The table below gives the density and minimum direct gap of 9 crystals of two elements, calculated with RPBE+D3 in GPAW.

| crystal | density (g/cm³) | minimum direct gap (eV) |
|---|---|---|
| Li3Bi (P6_3/mmc) | 4.7 | 1.06 |
| GaP (R-3m) | 4.0 | 1.23 |
| ZnSe (zinc blende) | 5.3 | 1.45 |
| AlAs (wurtzite) | 3.6 | 1.82 |
| Li3Sb (P6_3/mmc) | 3.1 | 1.99 |
| Li3As (P6_3/mmc) | 2.6 | 2.01 |
| Li3P (P6_3/mmc) | 1.5 | 2.17 |
| Li3N (P6_3/mmc) | 1.7 | 2.25 |
| BP (R-3m) | 2.9 | 2.48 |

At 5.3 g/cm³, the density of ZnSe is the highest in the table. The density of Li3P, at 1.5 g/cm³, is the lowest. On the whole, a higher density goes with a smaller minimum direct gap.

BP is an exception: its density is higher than that of Li3P (2.9 g/cm³ against 1.5 g/cm³), yet its minimum direct gap is larger (2.48 eV against 2.17 eV). The mean density is 2.7 g/cm³ for the 5 crystals that contain lithium and 4.0 g/cm³ for the remainder.